### On the shear modulus, bulk modulus and mean nearest-neighbour distance of crystals of four elements

We calculated the shear modulus, bulk modulus and mean nearest-neighbour distance of 15 crystals of four elements with MACE-MPA-0, running MACE, and the values are set out in the table below. The mean atomic mass was derived from the formula of each crystal rather than from the calculations.

<table>
<tr><th>crystal</th><th>shear modulus (GPa)</th><th>mean atomic mass (u)</th><th>bulk modulus (GPa)</th><th>mean nearest-neighbour distance (Å)</th></tr>
<tr><td>HfSiSn2O8 (P-1)</td><td>110.1</td><td>47.7</td><td>231.50</td><td>1.91</td></tr>
<tr><td>MnFeNi5Pt (Imma)</td><td>100.1</td><td>74.9</td><td>204.52</td><td>2.51</td></tr>
<tr><td>FeRe2SnC (P4/mmm)</td><td>88.2</td><td>111.8</td><td>317.56</td><td>2.15</td></tr>
<tr><td>Ca2ZrTiO6 (P4/mmm)</td><td>85.8</td><td>31.5</td><td>168.99</td><td>2.14</td></tr>
<tr><td>V3Mn3Ga2N2 (P-4m2)</td><td>73.8</td><td>48.5</td><td>145.37</td><td>2.11</td></tr>
<tr><td>ZrSi5SnC5 (Cm)</td><td>69.5</td><td>34.2</td><td>144.01</td><td>1.94</td></tr>
<tr><td>Lu2GaInO6 (P-6m2)</td><td>66.9</td><td>63.0</td><td>158.49</td><td>2.07</td></tr>
<tr><td>MnGa2FeF10 (C2/m)</td><td>38.8</td><td>31.4</td><td>85.01</td><td>1.92</td></tr>
<tr><td>Al6Sb2As3P (P3m1)</td><td>32.6</td><td>55.1</td><td>68.80</td><td>2.64</td></tr>
<tr><td>GaIn5As2N4 (Cm)</td><td>32.0</td><td>70.8</td><td>91.35</td><td>2.19</td></tr>
<tr><td>Ba2CdHgO4 (Pmn2_1)</td><td>28.8</td><td>81.5</td><td>54.03</td><td>2.37</td></tr>
<tr><td>BaSrIn2As2 (Pm)</td><td>21.1</td><td>100.7</td><td>34.75</td><td>2.95</td></tr>
<tr><td>ZnSiBiSb (I2_12_12_1)</td><td>15.1</td><td>106.1</td><td>47.05</td><td>2.66</td></tr>
<tr><td>Mn2ZnCdTe4 (Pm)</td><td>13.1</td><td>99.8</td><td>38.29</td><td>2.75</td></tr>
<tr><td>Cs4GePb3Br12 (Im-3m)</td><td>8.9</td><td>109.2</td><td>20.70</td><td>3.17</td></tr>
</table>

The highest bulk modulus in the table was that of FeRe2SnC, 317.56 GPa, and the lowest was that of Cs4GePb3Br12, 20.70 GPa. Where the shear modulus was higher, the bulk modulus was mostly higher too. This did not hold for HfSiSn2O8 and FeRe2SnC. The shear modulus of HfSiSn2O8 was higher (110.1 GPa against 88.2 GPa), while its bulk modulus was lower (231.50 GPa against 317.56 GPa). Averaged over the 3 crystals that contain tin, the bulk modulus came to 231.02 GPa, against 93.11 GPa for the remaining crystals.